Maximum zone-centre phonon frequency without LO shift and mean nearest-neighbour distance across crystals that contain silicon

Here we report the maximum zone-centre phonon frequency without LO shift and mean nearest-neighbour distance for 12 crystals that contain silicon, all calculated with SevenNet-l3i5 using SevenNet 0.13.0.

| crystal | structure | max. phonon at Γ, no LO shift (cm⁻¹) | mean nearest-neighbour distance (Å) |
|---|---|---|---|
| Co2Ru2Si3Ge | Pm | 419.59 | 2.3546 |
| TiNiSi2 | P4/mmm | 342.83 | 2.5796 |
| SiGe | R-3m | 454.07 | 2.3923 |
| MgCo6Si6 | P6/mmm | 480.96 | 2.3642 |
| YGaSi | P-62m | 245.30 | 2.6516 |
| HfSiN2O | Cc | 945.80 | 1.7346 |
| MnPtSi | half-Heusler | 188.78 | 2.5480 |
| Th3Si2 | P4/mbm | 310.38 | 2.8733 |
| PtRuSiGe | Pm | 373.81 | 2.4542 |
| Ru3Si | Fm-3m | 225.60 | 2.6024 |
| ZrSiGeS6 | P2 | 497.77 | 2.2103 |
| Pd7Si2Ge2 | P3m1 | 323.55 | 2.5058 |

A larger mean nearest-neighbour distance generally goes with a lower maximum zone-centre phonon frequency without LO shift in this table. Compare Th3Si2 with MnPtSi: Th3Si2 has a larger mean nearest-neighbour distance (2.8733 Å against 2.5480 Å), and still its maximum zone-centre phonon frequency without LO shift is higher (310.38 cm⁻¹ against 188.78 cm⁻¹). At 945.80 cm⁻¹, the maximum zone-centre phonon frequency without LO shift of HfSiN2O is the highest in the table. MnPtSi sits at the other end with 188.78 cm⁻¹.